For 9 films that contain germanium, the mean nearest-neighbour distance, minimum direct gap, surface energy and ionisation energy were calculated with LDA in VASP 6.6.1, and the table gathers the results.

```
crystal	crystal structure	film	mean nearest-neighbour distance (Å)	minimum direct gap (eV)	surface energy (J/m²)	ionisation energy (eV)
GeO2(0001)	P3_121	7.5 Å	1.7490	2.9	1.0	8.470
HfGeO4(100)	Cmmm	9.7 Å	1.8898	0.8	1.3	7.967
SiGeSnN4(010)	P2_1/m	6.2 Å	1.7531	0.7	2.1	6.162
Si2GeN4(010)	P2_1/m	4.4 Å	1.6902	0.8	3.0	6.138
MgGeN2(100)	Pna2_1	8.2 Å	1.8372	1.4	1.9	5.119
Ge2Sb2Se5(010)	Cm	11.2 Å	2.5811	0.5	0.3	4.700
GeSn2C(11-20)	R3m	5.8 Å	2.1722	0.4	0.5	4.581
Mg2Ge(110)	antifluorite	13.5 Å	2.7007	0.4	0.9	4.024
Mg4SiGe(101)	P4/mmm	14.5 Å	2.6910	0.4	0.7	3.448
```

The highest ionisation energy in the table belongs to GeO2(0001), at 8.470 eV, and the lowest ionisation energy to Mg4SiGe(101), at 3.448 eV. Sorting the table by minimum direct gap reveals a broad trend: crystals with a larger minimum direct gap mostly have a higher ionisation energy too. MgGeN2(100) and SiGeSnN4(010) do not fit the pattern. The minimum direct gap of MgGeN2(100), 1.4 eV, is larger than that of SiGeSnN4(010), 0.7 eV, but its ionisation energy is lower: 5.119 eV versus 6.162 eV. Splitting the table helps: the 3 entries that contain magnesium average 4.197 eV in ionisation energy, the remaining ones 6.336 eV.